### Crystals with the fcc structure: elastic constant C44 and lattice parameter a

The elastic constant C44 and lattice parameter a given here for 8 crystals with the fcc structure were obtained by calculation, using SCAN as implemented in VASP 6.6.1.

| crystal | C44 (GPa) | a (Å) |
|---|---|---|
| Fe | 318 | 3.401 |
| Ir | 301 | 3.787 |
| Ru | 275 | 3.748 |
| Ni | 178 | 3.458 |
| Cu | 88 | 3.559 |
| Pd | 65 | 3.894 |
| Zr | 49 | 4.527 |
| Au | 20 | 4.088 |

The highest elastic constant C44 in the table belongs to Fe, at 318 GPa. The lowest belongs to Au, at 20 GPa. Looking at the lattice parameter a and the elastic constant C44 side by side, one tends to fall as the other rises. Not every pair follows the trend. Ir, whose lattice parameter a is larger than that of Ni (3.787 Å versus 3.458 Å), has an elastic constant C44 of 301 GPa, which is higher than the 178 GPa found for Ni.